## Results for crystals of space group P3m1: Young's modulus, density and elastic constant C33

We calculate the Young's modulus, density and elastic constant C33 of 10 crystals of space group P3m1 with PET-OMat-S, using UPET, and collect the values in the table below.

| crystal | Young's modulus (GPa) | density (g/cm³) | C33 (GPa) |
|---|---|---|---|
| Ta2Mo3CN4 | 471.6 | 11.292 | 697.7 |
| HfWSi | 134.2 | 12.020 | 269.3 |
| ZnCdHgSe3 | 47.0 | 6.073 | 84.3 |
| YAuSe2 | 27.0 | 6.577 | 21.3 |
| AlGa4InAs6 | 84.8 | 4.872 | 124.6 |
| Mn5HgTe4Se2 | 28.8 | 5.123 | 53.1 |
| Mo3GeSnC3 | 77.4 | 6.805 | 183.3 |
| TiWN | 288.7 | 11.095 | 406.1 |
| MgSiAs2 | 43.9 | 3.399 | 102.2 |
| ScAlIn2As4 | 50.5 | 4.477 | 90.6 |

The Young's modulus ranges from 27.0 GPa for YAuSe2 to 471.6 GPa for Ta2Mo3CN4. Where the elastic constant C33 is higher, the Young's modulus is mostly higher too. Mo3GeSnC3 departs from this tendency: its elastic constant C33 is higher than that of AlGa4InAs6 (183.3 GPa against 124.6 GPa), yet its Young's modulus is lower (77.4 GPa against 84.8 GPa). Averaged over the 3 crystals that contain selenium, the Young's modulus is 34.3 GPa, compared with 164.4 GPa for the rest.